Calculations with PBE in CP2K give the band gaps of the 9 crystals that contain chlorine shown in the table. The geometries used here come from an earlier relaxation with PBEsol. The mean atomic mass column is derived from the formula of each crystal, not calculated.

| crystal | structure | band gap (eV) | mean atomic mass (u) |
|---|---|---|---|
| Cs2Pb2Br3Cl3 | P-4m2 | 1.6 | 102.63 |
| LiCl | rock salt | 6.5 | 21.20 |
| PbClF | P4/nmm | 3.4 | 87.22 |
| SrClF | P4/nmm | 6.0 | 47.36 |
| Rb2CdCl4 | I4/mmm | 3.3 | 60.74 |
| Na4Br3Cl | Pm-3m | 4.4 | 45.89 |
| RbK5Cl6 | C2/m | 5.2 | 41.14 |
| LiAg3Cl4 | Pm-3m | 1.1 | 59.04 |
| BaBiClO2 | Cmcm | 3.3 | 82.75 |

At one end of the band gap range stands LiCl with 6.5 eV. At the other end stands LiAg3Cl4 with 1.1 eV. As a rule, though not without exception, a crystal with a higher mean atomic mass has a smaller band gap. The trend does not hold for every pair. PbClF has the higher mean atomic mass (87.22 u against 59.04 u), yet its band gap is larger than that of LiAg3Cl4 (3.4 eV against 1.1 eV).